Here are 7 crystals that contain lead. The columns show formation energy, elastic constant C44 and transverse speed of sound. These are calculated values. The method is PBE, and the program is VASP.

```json
[
  {"crystal": "ZnPb (CsCl type)", "formation energy (eV/atom)": 0.1677, "C44 (GPa)": 3.3, "transverse speed of sound (km/s)": 0.62},
  {"crystal": "Ge2SnPb (P-4m2)", "formation energy (eV/atom)": 0.1466, "C44 (GPa)": 28.8, "transverse speed of sound (km/s)": 1.88},
  {"crystal": "KPb2 (cubic Laves)", "formation energy (eV/atom)": -0.1630, "C44 (GPa)": 8.1, "transverse speed of sound (km/s)": 0.99},
  {"crystal": "Cd2PbSe3 (P-3m1)", "formation energy (eV/atom)": -0.5084, "C44 (GPa)": 27.3, "transverse speed of sound (km/s)": 1.85},
  {"crystal": "Li4PbSe2I2 (P4/mmm)", "formation energy (eV/atom)": -1.0266, "C44 (GPa)": 8.6, "transverse speed of sound (km/s)": 1.64},
  {"crystal": "BaNb2PbO6 (Fm-3m)", "formation energy (eV/atom)": -2.4513, "C44 (GPa)": 43.3, "transverse speed of sound (km/s)": 2.85},
  {"crystal": "Sr3PbF8 (Pm-3m)", "formation energy (eV/atom)": -3.5550, "C44 (GPa)": 25.9, "transverse speed of sound (km/s)": 2.40}
]
```

The top value of the formation energy belongs to ZnPb: 0.1677 eV/atom. The bottom value belongs to Sr3PbF8: -3.5550 eV/atom. There is an inverse trend here. Where the formation energy is higher, the transverse speed of sound is mostly lower. Not every pair fits. Ge2SnPb has the higher formation energy, 0.1466 eV/atom compared with -1.0266 eV/atom for Li4PbSe2I2. Its transverse speed of sound, 1.88 km/s, is higher than the 1.64 km/s of Li4PbSe2I2.